### A table of lattice parameters a for crystals of space group I4_1/amd that contain germanium

The values in the following table, the lattice parameters a of 6 crystals of space group I4_1/amd that contain germanium, were obtained from PET-MAD-S 1.6 calculations in UPET 0.3.1. Only the mean atomic mass is not a calculated result. It is obtained from the formula.

| crystal | a (Å) | mean atomic mass (u) |
|---|---|---|
| Ge | 5.094 | 72.63 |
| GeO2 | 3.721 | 34.88 |
| BaGe2 | 4.783 | 94.20 |
| SiGe2 | 3.953 | 57.78 |
| LaGe2 | 4.263 | 94.72 |
| Si2Ge | 3.897 | 42.93 |

On the whole, the mean atomic mass is higher where the lattice parameter a is larger, although the rule is not strict. Not every pair fits, however. Compared with LaGe2, Ge has the larger lattice parameter a, 5.094 Å against 4.263 Å, and still its mean atomic mass of 72.63 u is lower than the 94.72 u of LaGe2. Of the crystals in the table, Ge has the largest lattice parameter a, at 5.094 Å, while GeO2 has the smallest, at 3.721 Å.